## Distance to the site's neighbours, substitution energy and change in volume per atom across a set of point defects in crystals that contain selenium

The table below lists the distance to the site's neighbours, substitution energy and change in volume per atom of 8 point defects in crystals that contain selenium. All values were calculated with PBEsol in the unnamed code.

| crystal | crystal structure | defect | mean distance to neighbours (Å) | substitution energy (eV) | change in volume (%) |
|---|---|---|---|---|---|
| MnSe | Immm | Sb-doped, +2% biaxial strain in the (11-20) plane, cell of 36 atoms | 2.7512 | 1.9 | 0.1 |
| Ti5Se4 | I4/m | Sn-doped, cell of 27 atoms | 2.8224 | 3.0 | 2.6 |
| Cu3PSe4 | Pmn2_1 | Cd-doped, cell of 32 atoms | 2.6322 | 0.1 | 2.8 |
| Pb5Te3Se2 | R-3m | Na-doped, cell of 30 atoms | 3.0792 | -0.5 | -1.1 |
| ZnCu2SiSe4 | Pmn2_1 | Cd-doped, cell of 32 atoms | 2.6211 | 0.2 | 1.5 |
| Zn4Hg2Te3Se3 | P3m1 | Bi-doped, cell of 36 atoms | 2.6564 | 1.4 | 0.0 |
| InCuSe2 | I-42d | As-doped, cell of 32 atoms | 2.4570 | 1.0 | -0.2 |
| In2Cu2SeS3 | C2 | Cl-doped, cell of 32 atoms | 2.6879 | 0.8 | 2.0 |

Of the crystals in the table, Cd-doped Cu3PSe4 has the largest change in volume per atom, at 2.8 %, and Na-doped Pb5Te3Se2 has the smallest change in volume per atom, at -1.1 %. Comparing the substitution energy with the change in volume per atom does not show a clear pattern in this table. The energies of the defects are for the neutral case, where atoms are exchanged with the pure elements.